A computational survey of shear modulus and formation energy in crystals that contain aluminium

Using UPET at the PET-OMat-S level, I obtained the shear modulus and formation energy for 8 crystals that contain aluminium, as tabulated below.

<table>
<tr><th>crystal</th><th>shear modulus (GPa)</th><th>formation energy (eV/atom)</th></tr>
<tr><td>Sc2AlN3 (P2_1/m)</td><td>139.13</td><td>-1.6580</td></tr>
<tr><td>Sc2Al2InN5 (C2/c)</td><td>129.31</td><td>-1.1226</td></tr>
<tr><td>Ti4Ta2CrAlC4 (P-3m1)</td><td>114.62</td><td>-0.6281</td></tr>
<tr><td>AlGa2TlP4 (Pm)</td><td>40.03</td><td>-0.2843</td></tr>
<tr><td>Al8Sb3As5 (Cm)</td><td>34.13</td><td>-0.3258</td></tr>
<tr><td>Al5NiCu (R3m)</td><td>28.92</td><td>-0.1535</td></tr>
<tr><td>Al2GaIn3Sb3As3 (P31m)</td><td>21.75</td><td>-0.1485</td></tr>
<tr><td>Al2Sn (P6_222)</td><td>7.31</td><td>0.1646</td></tr>
</table>

A higher shear modulus mostly goes along with a lower formation energy in this set. An exception: AlGa2TlP4 has a higher shear modulus than Al8Sb3As5 (40.03 GPa against 34.13 GPa), yet its formation energy of -0.2843 eV/atom is higher than the -0.3258 eV/atom of Al8Sb3As5. Al2Sn shows the highest formation energy in the table, 0.1646 eV/atom, while Sc2AlN3 shows the lowest, -1.6580 eV/atom.